# Band gaps for crystals with the spinel structure

Below are the band gaps of 15 crystals with the spinel structure, as calculated using mBJ in VASP 6.6.1. All structures were first relaxed at the PBEsol level. The mean atomic mass column comes from the formula alone and involves no calculation.

| crystal | mean atomic mass (u) | band gap (eV) |
|---|---|---|
| Mg2SiO4 | 20 | 6.92 |
| MgGa2O4 | 33 | 5.49 |
| Mg2TiO4 | 23 | 5.38 |
| Zn2GeO4 | 38 | 3.51 |
| ZnIn2O4 | 51 | 3.36 |
| Lu2MgS4 | 72 | 3.24 |
| Ge2SiN4 | 33 | 3.11 |
| MgIn2S4 | 55 | 3.01 |
| In2CdS4 | 67 | 2.76 |
| MgIr2O4 | 68 | 2.51 |
| Mg2SiS4 | 29 | 2.19 |
| ZnCo2S4 | 44 | 1.61 |
| Lu2HgS4 | 97 | 1.55 |
| MgCr2Se4 | 63 | 1.46 |
| Cr2CdSe4 | 76 | 1.03 |

For band gap, the extremes are Mg2SiO4 at 6.92 eV and Cr2CdSe4 at 1.03 eV, the former being the largest and the latter the smallest in the table. On the whole, crystals with a higher mean atomic mass have a smaller band gap.

Compare Lu2MgS4 with ZnCo2S4: mean atomic mass 72 u against 44 u, band gap 3.24 eV against 1.61 eV. Here the higher mean atomic mass comes with a larger band gap, contrary to the tendency. ZnIn2O4 and Mg2SiS4 should be flagged as well. In spite of the higher mean atomic mass of ZnIn2O4 (51 u, compared with 29 u for Mg2SiS4), the band gap of ZnIn2O4 is larger, at 3.36 eV against 2.19 eV. The 6 crystals that contain oxygen have a mean band gap of 4.53 eV, against 2.22 eV for the remainder.